### Values of Fermi velocity and density of states near the Fermi level in crystals of two elements

The table below lists the Fermi velocity and density of states near the Fermi level of 10 crystals of two elements, all calculated with LDA in GPAW 26.7.0. The crystal structures themselves had been relaxed beforehand with a different method, PBE+D3(BJ).

```
crystal,mean Fermi velocity (×10⁵ m/s),DOS within 0.2 eV of the Fermi level (states/eV per atom)
FeS (P4/nmm),3.213,0.5
SiTe2 (CdI2 type),5.546,0.5
FeTe (P4/nmm),2.781,0.9
TiSe2 (CdI2 type),4.254,0.3
Al2Cu (I4/mmm),11.497,0.3
CuCl2 (CdI2 type),1.353,1.3
CuSn2 (I4/mmm),10.038,0.4
PtBi2 (I4/mmm),7.804,0.4
IrTe2 (CdI2 type),5.877,0.6
VS2 (R-3m),3.270,0.7
```

As a rough guide, the crystals whose Fermi velocity is higher are mostly the ones whose density of states near the Fermi level is lower. The tendency does not hold for CuSn2 and TiSe2. Although CuSn2 has a higher Fermi velocity (10.038 ×10⁵ m/s against 4.254 ×10⁵ m/s), its density of states near the Fermi level (0.4 states/eV per atom) is higher than that of TiSe2 (0.3 states/eV per atom). Averaged over the 3 crystals that contain copper, the Fermi velocity is 7.629 ×10⁵ m/s. For the remaining crystals the mean is 4.678 ×10⁵ m/s.